We calculated the band gap, volume per atom and effective hole mass of 10 crystals that contain nitrogen. The method was rev-vdW-DF2, and the program was CP2K. The mean atomic mass in the table comes from the formula alone. No calculation was needed for it. The calculations do not establish that each crystal can be made. Some of the crystals exist only on paper.

| crystal | structure | mean atomic mass (u) | band gap (eV) | volume per atom (Å³) | hole mass (mₑ) |
|---|---|---|---|---|---|
| InBN2 | R3m | 38 | 0.333 | 10.79 | 0.2 |
| Sc2GaN3 | I4/mmm | 34 | 0.442 | 10.94 | 0.3 |
| ZrSiGe4N8 | C2/m | 37 | 0.635 | 10.74 | 0.4 |
| ScAlN2 | R-3m | 25 | 0.772 | 9.90 | 0.5 |
| ScGaN2 | R-3m | 36 | 1.496 | 10.56 | 0.6 |
| ScInN2 | Amm2 | 47 | 0.806 | 12.26 | 0.7 |
| Sc3Al2InN6 | P31m | 32 | 2.050 | 13.20 | 1.3 |
| CaCd2C3N6 | C2/m | 32 | 2.494 | 13.86 | 1.3 |
| Zn6WMoN8 | Pm | 49 | 2.173 | 12.44 | 1.5 |
| NaN3 | C2/m | 16 | 3.957 | 14.14 | 2.3 |

Of all crystals listed, NaN3 has the largest band gap (3.957 eV). InBN2 has the smallest band gap (0.333 eV). The band gap generally increases with the effective hole mass. This holds for most, though not necessarily all, of the crystals. An example against the trend is ScInN2. Its effective hole mass of 0.7 mₑ exceeds the 0.6 mₑ of ScGaN2. Its band gap of 0.806 eV is nonetheless smaller than that of ScGaN2, which is 1.496 eV.